### Films that contain silicon: ionisation energy and band gap

The ionisation energy and band gap of 7 films that contain silicon were calculated with GPAW 26.7.0 at the PBE0@PBE level and are collected in the table. Relaxation of the structures had been done with PBE ahead of these runs.

| crystal | crystal structure | film | ionisation energy (eV) | band gap (eV) |
|---|---|---|---|---|
| SiGe(110) | zinc blende | 11.9 Å, H-capped | 5.2 | 2.33 |
| SiC(10-10) | P6_3mc | 8.0 Å, H-capped | 6.0 | 4.42 |
| Y2Si2O7(110) | C2/m | 5.4 Å | 7.8 | 6.13 |
| Si5Se2O8(0001) | – | 9 Å, Se at the surface | 7.6 | 4.30 |
| Si3N4(0001) | P6_3/m | 5.9 Å | 7.4 | 4.38 |
| SiO2(100) | P4_12_12 | 12.7 Å | 8.7 | 5.04 |
| Si2CN4(100) | Aea2 | 13.8 Å | 7.8 | 5.87 |

On the whole, the band gap is larger where the ionisation energy is higher. Not every pair fits. Si5Se2O8(0001) has an ionisation energy of 7.6 eV and SiC(10-10) one of 6.0 eV, yet the band gap of Si5Se2O8(0001) (4.30 eV) is smaller than that of SiC(10-10) (4.42 eV). Averaged over the 3 crystals that contain oxygen, the ionisation energy is 8.0 eV. For the others it is 6.6 eV. The highest ionisation energy belongs to SiO2(100) (8.7 eV), the lowest ionisation energy to SiGe(110) (5.2 eV).